**Computed band gap and surface energy for films with (010) faces that contain phosphorus**

The band gap and surface energy of 18 films with (010) faces that contain phosphorus fill the table below. None of these numbers is measured. VASP 6.6.1 computes them all with PBEsol.

| crystal | crystal structure | film | band gap (eV) | surface energy (J/m²) |
|---|---|---|---|---|
| CoWP(010) | Pnma | 5.6 Å | 0.0 | 2.842 |
| TaNb2P3(010) | Cc | 21.1 Å | 0.0 | 2.624 |
| MnCoP(010) | Pnma | 6.8 Å | 0.0 | 2.551 |
| Ru2P(010) | Pnma | 7.7 Å | 0.0 | 2.425 |
| TaNbP2(010) | Pc | 4.7 Å | 0.0 | 2.325 |
| MoP2(010) | Cmc2_1 | 11.1 Å | 0.0 | 1.572 |
| Pd3P(010) | Pnma | 7.4 Å | 0.0 | 1.485 |
| Al5As3P2(010) | Cm | 5.9 Å | 0.3 | 0.928 |
| Al3As2P(010) | Cc | 11.9 Å | 0.9 | 0.896 |
| AlGa3As3P(010) | Cm | 6.0 Å | 0.2 | 0.800 |
| Ni2AsP(010) | C2/m | 3.5 Å | 0.0 | 0.800 |
| AlGa4As4P(010) | Cm | 6.0 Å | 0.2 | 0.791 |
| AlGaIn2P4(010) | Cm | 6.0 Å | 1.1 | 0.722 |
| AlIn2P3(010) | Imm2 | 18.2 Å | 1.2 | 0.707 |
| Al3In2As4P(010) | Imm2 | 4.1 Å | 1.6 | 0.602 |
| AlIn2Sb2P(010) | Imm2 | 6.6 Å | 0.0 | 0.589 |
| Ga3SbAsP(010) | Imm2 | 4.1 Å | 0.8 | 0.538 |
| Al2GaInSb2P2(010) | Cm | 8.3 Å | 0.9 | 0.466 |

Between Al2GaInSb2P2(010), at 0.466 J/m², and CoWP(010), at 2.842 J/m², lie the surface energies of all the other crystals. The table shows an opposing tendency: a larger band gap usually goes with a lower surface energy. Compare Al5As3P2(010) with AlIn2Sb2P(010). The band gap is larger for Al5As3P2(010), 0.3 eV against 0.0 eV, and still the surface energy of Al5As3P2(010) is higher: 0.928 J/m² against 0.589 J/m². On average, the surface energy comes to 0.722 J/m² for the 9 crystals that contain aluminium and to 1.907 J/m² for the rest.